# Volume per atom and density across crystals that contain zirconium

We run MACE-MPA-0 calculations in MACE 0.3.16 on 18 crystals that contain zirconium and collect their volume per atom and density in the table below.

| crystal | structure | volume per atom (Å³) | density (g/cm³) |
|---|---|---|---|
| DyZrHf2 | Pmm2 | 24.319 | 10.4 |
| ZrW6 | Fmmm | 16.801 | 16.9 |
| ZrP2 | P6/mmm | 16.731 | 5.1 |
| ZrNiGe2 | Pmn2_1 | 16.357 | 7.5 |
| ZrNiSi2Ge2 | C2 | 15.854 | 6.1 |
| ZrGe3O8 | Pm | 14.863 | 4.1 |
| BaSr3Zr2Sn2O12 | I4mm | 14.511 | 5.8 |
| ZrCo5RuGe6 | Cmm2 | 13.737 | 8.6 |
| ZrNbW2N2 | Amm2 | 13.712 | 11.7 |
| ZrH | P4_2/mmc | 13.061 | 5.9 |
| Zr2NbCN2 | Cm | 12.855 | 6.8 |
| ZrHfCN | P2/m | 12.277 | 10.0 |
| ZrTiGe2O8 | C222 | 12.173 | 4.7 |
| ZrTaC2 | R-3m | 12.013 | 10.2 |
| ZrHfTaN3 | I4mm | 11.659 | 11.7 |
| Zr3SiO8 | P-4m2 | 11.251 | 5.3 |
| ZrTa3Nb4N8 | P3m1 | 10.958 | 10.6 |
| ZrV2N3 | I4/mmm | 10.233 | 6.4 |

If we scan the volume per atom column, DyZrHf2 comes out on top and ZrV2N3 ends up at the bottom. In this table, volume per atom and density don't track each other in any clear way. The density follows from two numbers: the mean atomic mass and the volume per atom. Dividing the first, in u, by the second, in Å³, and multiplying by 1.6605 gives g/cm³. For ZrTiGe2O8 we find a volume per atom of 12.173 Å³ and a density of 4.7 g/cm³. For ZrTaC2 the volume per atom is about the same, 12.013 Å³, but the density is clearly different, 10.2 g/cm³. The 6 crystals that contain nitrogen have a mean volume per atom of 11.949 Å³, and the others have one of 15.139 Å³.